For 15 point defects in crystals that contain selenium I calculated the density of states near the Fermi level, change in volume per atom and distance to the site's neighbours with PBE+D3(BJ), using VASP 6.6.1. The results are in the table below.

| crystal | crystal structure | defect | DOS within 0.4 eV of the Fermi level (states/eV per atom) | change in volume (%) | mean distance to neighbours (Å) |
|---|---|---|---|---|---|
| ZrTeSe | P-3m1 | Cl-doped, cell of 24 atoms | 0.3 | −0.30 | 2.688 |
| Hf4Te3Se3S2 | P3m1 | P-doped, cell of 36 atoms | 0.2 | −0.84 | 2.509 |
| Ta2Se | P4/nmm | Ti-doped, cell of 24 atoms | 0.5 | −0.47 | 2.759 |
| Sn2TeSeS2 | P3m1 | Bi-doped, −2% biaxial strain in the (0001) plane, cell of 24 atoms | 0.3 | 2.69 | 2.981 |
| Sn2Te2SeS | P3m1 | 12.5% Bi | 0.5 | 0.88 | 2.826 |
| NbWSe2S2 | P-6m2 | 12.5% As | 0.4 | −0.75 | 2.654 |
| TaSnSe4 | P-3m1 | 6.25% As | 0.3 | −0.56 | 2.588 |
| Pt2TeSeS2 | Pm | As-doped, cell of 24 atoms | 0.3 | −1.97 | 2.546 |
| PtSeS | P2/m | 12.5% Sb | 0.2 | 1.37 | 2.643 |
| Pt2Se3S | Pm | 12.5% In | 0.2 | 3.45 | 2.671 |
| HfTeSe | P3m1 | 16.7% Bi | 0.3 | −0.48 | 3.118 |
| TaSe2 | P6_3/mmc | I-doped, cell of 36 atoms | 0.5 | 1.77 | 2.884 |
| PtSnSe4 | P-3m1 | 6.25% P | 0.3 | −2.16 | 2.401 |
| VSbSe4 | P-6m2 | 6.25% Cl | 0.5 | 0.21 | 2.886 |
| TaMoSe2S2 | R3m | P-doped, cell of 24 atoms | 0.5 | −1.28 | 2.441 |

Crystals with a larger change in volume per atom mostly have a larger distance to the site's neighbours as well, though not in every case. Pt2Se3S with 12.5% In does not fit the trend. Compared with HfTeSe with 16.7% Bi, its change in volume per atom is larger (3.45 % against −0.48 %), while its distance to the site's neighbours is smaller (2.671 Å against 3.118 Å).